A table of effective electron mass and minimum direct gap for crystals of three elements

I calculated the effective electron mass and minimum direct gap of 13 crystals of three elements with mBJ. The program used was VASP. The results are collected in the table. A relaxation with LDA was done first. The calculations here use the resulting structures.

```
crystal   structure  electron mass (mₑ)  minimum direct gap (eV)
LuScO3         P3m1                 1.2                     5.67
SiSnC3          R3m                 0.2                     0.52
AlAgO2         R-3m                 0.4                     3.52
Al5GaN6        P31m                 0.3                     5.10
MgZn2Te3       Imm2                 0.2                     2.88
ScInO3         P3m1                 0.5                     4.09
TiSiO4         Cmmm                 1.1                     2.23
MgZn2S3        Imm2                 0.3                     4.26
MgZn4S5         R3m                 0.3                     3.95
Mg3Te2Se       P3m1                 0.3                     3.13
Zr5SiN8         I-4                 1.3                     2.09
Li2TeO3          Cc                 1.4                     3.93
Sc3In2N5       Immm                 0.4                     2.04
```

In minimum direct gap, MgZn4S5 and Li2TeO3 are very close, at 3.95 eV and 3.93 eV. In effective electron mass, they are far apart, at 0.3 mₑ and 1.4 mₑ. The minimum direct gap does not show a clear connection to the effective electron mass here.